The change in volume per atom and distance to the site's neighbours given below for 16 silver-doped crystals come from calculations with PET-OMat-S in UPET 0.3.1.

```
crystal,crystal structure,defect,change in volume (%),mean distance to neighbours (Å)
MnB2,P6/mmm,"Ag-doped, cell of 24 atoms",7.100,2.408
La2CuO4,Cmce,"Ag-doped, cell of 28 atoms",5.607,2.143
CoNi3Si8,Cmmm,"Ag-doped, cell of 24 atoms",4.171,2.508
GeO2,I4_1/amd,"Ag-doped, cell of 30 atoms",3.281,2.059
Co,fcc,"Ag-doped, cell of 27 atoms",2.327,2.579
Ni3Cu3Sn2,Pmm2,"Ag-doped, cell of 32 atoms",1.482,2.758
MgZn2O3,P3m1,"Ag-doped, cell of 48 atoms",1.142,2.251
Pd,fcc,"Ag-doped, cell of 27 atoms",0.562,2.802
Ti3TaSi4,Pmmm,"Ag-doped, cell of 32 atoms",0.518,2.870
YPtSb,half-Heusler,"Ag-doped, cell of 48 atoms",0.387,2.916
Al3CuPt,P3m1,"Ag-doped, +2% biaxial strain in the (0001) plane, cell of 45 atoms",0.203,2.741
ScAuSi,P-6m2,"Ag-doped, cell of 24 atoms",0.133,2.543
TiAu,P4/nmm,"Ag-doped, cell of 32 atoms",0.015,3.009
MgSiP2,I-42d,"Ag-doped, cell of 40 atoms",-0.199,2.518
MgW,Cmmm,"Ag-doped, −1% biaxial strain in the (010) plane, cell of 36 atoms",-0.303,2.971
Mg4AlSb,R-3m,"Ag-doped, cell of 24 atoms",-0.846,3.137
```

Across the table, the change in volume per atom ranges from -0.846 % for Ag-doped Mg4AlSb to 7.100 % for Ag-doped MnB2. As a rule, though not in every case, the crystals with a larger distance to the site's neighbours are those with a smaller change in volume per atom.

Ag-doped Pd and Ag-doped MgSiP2 run against this tendency. Although the distance to the site's neighbours of Ag-doped Pd is larger, 2.802 Å as against 2.518 Å, its change in volume per atom (0.562 %) is larger than that of Ag-doped MgSiP2 (-0.199 %). A similar distance to the site's neighbours, 2.508 Å for Ag-doped CoNi3Si8 and 2.518 Å for Ag-doped MgSiP2, does not mean a similar change in volume per atom here: the values are 4.171 % and -0.199 %.